Using PBEsol in the unnamed code, the band gap, mean nearest-neighbour distance, Young's modulus and bulk modulus were calculated for 11 crystals that contain phosphorus, and these values make up the table below.

| crystal | structure | band gap (eV) | mean nearest-neighbour distance (Å) | Young's modulus (GPa) | bulk modulus (GPa) |
|---|---|---|---|---|---|
| ZnSnAsP | Cc | 0.325 | 2.4216 | 93 | 67 |
| AlGa3SbAs2P | Pm | 0.404 | 2.4351 | 101 | 68 |
| SrCaZn4P4 | C2/m | 0.713 | 2.5189 | 114 | 73 |
| AlGa2In3P6 | P3m1 | 0.617 | 2.4260 | 98 | 74 |
| Al3Ga5As4P4 | Cm | 1.248 | 2.3832 | 114 | 78 |
| Al5GaAs3P3 | Cm | 1.300 | 2.3900 | 110 | 79 |
| ZnGeP2 | I-42d | 1.069 | 2.3362 | 128 | 83 |
| Al5InP6 | P31m | 1.748 | 2.3780 | 107 | 83 |
| Ga5AsP3N | R3m | 0.000 | 2.2415 | 118 | 88 |
| AlInB2P4 | Amm2 | 0.300 | 2.1323 | 159 | 108 |
| Ga6PN5 | P3m1 | 0.000 | 1.9798 | 205 | 156 |

Of all the crystals in the table, Ga6PN5 has the highest Young's modulus at 205 GPa, while ZnSnAsP has the lowest Young's modulus at 93 GPa. The Young's modulus and the bulk modulus appear to be linked, since a higher Young's modulus generally comes with a higher bulk modulus in this set. SrCaZn4P4 does not follow this trend, however: its Young's modulus is higher than that of Al5InP6 (114 GPa against 107 GPa), yet its bulk modulus, 73 GPa, is lower than the 83 GPa of Al5InP6.